Crystals that contain nickel: degree of spin polarisation near the Fermi level, maximum atomic spin moment and density of states near the Fermi level

For 15 crystals that contain nickel, the table gives the degree of spin polarisation near the Fermi level, maximum atomic spin moment and density of states near the Fermi level that VASP 6.6.1 yields at the LAK level. We take the crystal structures as relaxed with PBE and do not relax them again. Unlike the other columns, the mean atomic mass depends only on the formula.

```
crystal,degree of spin polarisation (%),max. spin moment of an atom (μB),DOS within 0.2 eV of the Fermi level (states/eV per atom),mean atomic mass (u)
Ni7Pd (Fm-3m),72.9,0.933,0.9,64.7
CsNi2Se2 (I4/mmm),66.1,1.080,0.6,81.6
CoNi2Pt (Pmmm),65.1,2.053,0.8,92.8
NiPt (WC type),65.0,1.014,0.8,126.9
FeNi2 (Cmmm),63.5,3.148,0.7,57.7
FeCoNi2 (Pmm2),61.5,3.021,0.6,58.0
FeCo2Ni (P4/mmm),61.2,3.047,0.7,58.1
Fe4Co3Ni (P4/mmm),60.9,3.144,0.7,57.4
Fe5Ni3 (Cmmm),57.2,3.035,0.6,56.9
NiCu (P3m1),46.9,0.917,0.5,61.1
MnCdNiAg (P4mm),38.3,4.152,0.5,83.5
TaFeNiPt (P4mm),38.0,3.312,0.8,122.6
Fe2CoNi4Pd (C2/m),35.5,3.258,0.4,64.0
Mn2NiAuPb2 (R3m),0.7,4.214,0.4,130.0
FeNiPtMo (P4mm),0.2,3.262,0.7,101.4
```

The table places Mn2NiAuPb2 at the top in maximum atomic spin moment, with 4.214 μB, and NiCu at the bottom, with 0.917 μB. A higher degree of spin polarisation near the Fermi level tends to go with a smaller maximum atomic spin moment in this set. One exception involves FeNi2 and NiCu. The degree of spin polarisation near the Fermi level of FeNi2 is higher (63.5 % against 46.9 %), but its maximum atomic spin moment is larger (3.148 μB against 0.917 μB). The mean maximum atomic spin moment reaches 3.153 μB among the 8 crystals that contain iron and 2.052 μB among the rest.